Volume per atom and density of crystals of two elements

Values: volume per atom and density of 17 crystals of two elements, obtained from revPBE+D3(BJ) calculations run in VASP. Unlike the other columns, the mean atomic mass is fixed by the formula.

| crystal | volume per atom (Å³) | density (g/cm³) | mean atomic mass (u) |
|---|---|---|---|
| WGe (rock salt) | 16.5 | 12.90 | 128.24 |
| TaS2 (CdI2 type) | 17.7 | 7.65 | 81.69 |
| In3As (Cu3Au type) | 23.8 | 7.31 | 104.85 |
| TiTe2 (CdI2 type) | 24.2 | 6.93 | 101.02 |
| SnSe (rock salt) | 26.2 | 6.25 | 98.84 |
| YSb (rock salt) | 28.4 | 6.17 | 105.33 |
| Fe2O3 (R-3c) | 8.7 | 6.10 | 31.94 |
| AlFe (CsCl type) | 11.3 | 6.07 | 41.41 |
| CaNi2 (cubic Laves) | 14.6 | 5.96 | 52.49 |
| BAs (P4/mmm) | 12.3 | 5.79 | 42.87 |
| CaO (rock salt) | 13.7 | 3.39 | 28.04 |
| AlN (wurtzite) | 10.3 | 3.30 | 20.49 |
| SiC (wurtzite) | 10.2 | 3.28 | 20.05 |
| ScAl3 (Cu3Au type) | 16.3 | 3.21 | 31.48 |
| GaF (zinc blende) | 24.6 | 3.00 | 44.36 |
| Be2C (antifluorite) | 6.4 | 2.61 | 10.01 |
| BN (R3m) | 8.4 | 2.44 | 12.41 |

Where the mean atomic mass is higher, the volume per atom tends to be larger too. Compare WGe and SnSe: the mean atomic mass is 128.24 u against 98.84 u, so higher for WGe, but the volume per atom of WGe, 16.5 Å³, is smaller than the 26.2 Å³ of SnSe. The same holds for BAs relative to ScAl3: with 42.87 u against 31.48 u, BAs has the higher mean atomic mass, and its volume per atom is nevertheless smaller, at 12.3 Å³ against 16.3 Å³. YSb has the largest volume per atom in the table, 28.4 Å³, and Be2C the smallest, 6.4 Å³.